This section reports the density of states near the Fermi level and Fermi velocity of 8 crystals of space group P6/mmm. The values were calculated with ABINIT, using LDA. These calculations start from structures relaxed with a different method, PBEsol. Mean atomic masses were derived from the formulas and are not outputs of the calculations.

| crystal | DOS within 0.2 eV of the Fermi level (states/eV per atom) | mean atomic mass (u) | mean Fermi velocity (×10⁵ m/s) |
|---|---|---|---|
| MgB2 | 0.23 | 15.3 | 8.42 |
| Ag | 0.26 | 107.9 | 12.97 |
| MnB2 | 0.33 | 25.5 | 4.86 |
| In | 0.49 | 114.8 | 12.14 |
| Si2Sn | 0.55 | 58.3 | 10.93 |
| BaSi2 | 0.58 | 64.5 | 5.68 |
| Hf | 0.84 | 178.5 | 3.58 |
| Ti | 0.98 | 47.9 | 2.32 |

An inverse relation between Fermi velocity and density of states near the Fermi level is observed: a higher Fermi velocity mostly goes with a lower density of states near the Fermi level. This does not hold for In compared with MgB2. With a higher Fermi velocity, 12.14 ×10⁵ m/s versus 8.42 ×10⁵ m/s, In nonetheless has a higher density of states near the Fermi level, 0.49 states/eV per atom versus 0.23 states/eV per atom. Of the crystals listed, Ag has the highest Fermi velocity, 12.97 ×10⁵ m/s, and Ti has the lowest Fermi velocity, 2.32 ×10⁵ m/s.